Computed band gap and density for a set of crystals of space group P-4m2 that contain oxygen

This memo collects calculated band gap and density for 11 crystals of space group P-4m2 that contain oxygen. The calculations were run with PBEsol in VASP 6.6.1.

| crystal | band gap (eV) | density (g/cm³) |
|---|---|---|
| Zr2HfTaO8 | 0.0 | 8.573 |
| HfTaO4 | 0.0 | 11.134 |
| Ga2O3 | 0.0 | 5.511 |
| Zr2NbSnO8 | 0.0 | 6.505 |
| Mn2TeO | 0.0 | 6.203 |
| Cs2K3LiTeO2 | 0.6 | 3.178 |
| ZrHf2SiO8 | 1.8 | 8.008 |
| ZrTi2SnO8 | 2.5 | 5.731 |
| SiGe3O8 | 3.5 | 2.608 |
| TiGe3O8 | 3.6 | 2.508 |
| ZrSi3O8 | 4.7 | 2.099 |

In most cases, a higher density goes together with a smaller band gap. Compare ZrHf2SiO8 and Ga2O3: the density is higher for ZrHf2SiO8 (8.008 g/cm³ as opposed to 5.511 g/cm³), yet the band gap of ZrHf2SiO8 is larger, at 1.8 eV against 0.0 eV. The 3 crystals that contain silicon have a mean band gap of 3.3 eV. For the others, the mean is 0.8 eV.